A table of crystals that contain hydrogen: density and mean nearest-neighbour distance

Using PET-OMat-S in UPET 0.3.1, we calculated the density and mean nearest-neighbour distance of 9 crystals that contain hydrogen, and the results are collected in the table below. Mean atomic masses come straight from the formulae rather than from the calculations.

```
crystal	structure	mean atomic mass (u)	density (g/cm³)	mean nearest-neighbour distance (Å)
MgH2	Pnma	8.8	1.756	1.997
TiH2	I4/mmm	16.6	3.842	1.916
Mg3ReH7	P6_3/mmc	24.2	4.101	1.839
YH3	Fm-3m	23.0	4.423	2.238
CeH3O3	P6_3/m	27.3	4.455	1.196
SrGaSnH	P3m1	69.3	5.131	2.202
YHSe	P-6m2	56.3	5.577	2.468
ZrCoH3	Cmcm	30.6	6.429	1.748
CuPbH3	cubic perovskite	54.8	8.485	2.041
```

No crystal in the table has a density above that of CuPbH3, which comes to 8.485 g/cm³, and none falls below that of MgH2, at 1.756 g/cm³. The density and the mean atomic mass move together for most of these crystals, a higher density generally coming with a higher mean atomic mass. The comparison of ZrCoH3 with SrGaSnH goes against the trend. With 6.429 g/cm³ to 5.131 g/cm³, ZrCoH3 has the higher density, but with 30.6 u to 69.3 u, its mean atomic mass is the lower of the two. The volume per atom explains why SrGaSnH falls behind ZrCoH3 on density despite its heavier atoms. At 22.4 Å³ against 7.9 Å³, the extra room more than offsets the extra mass.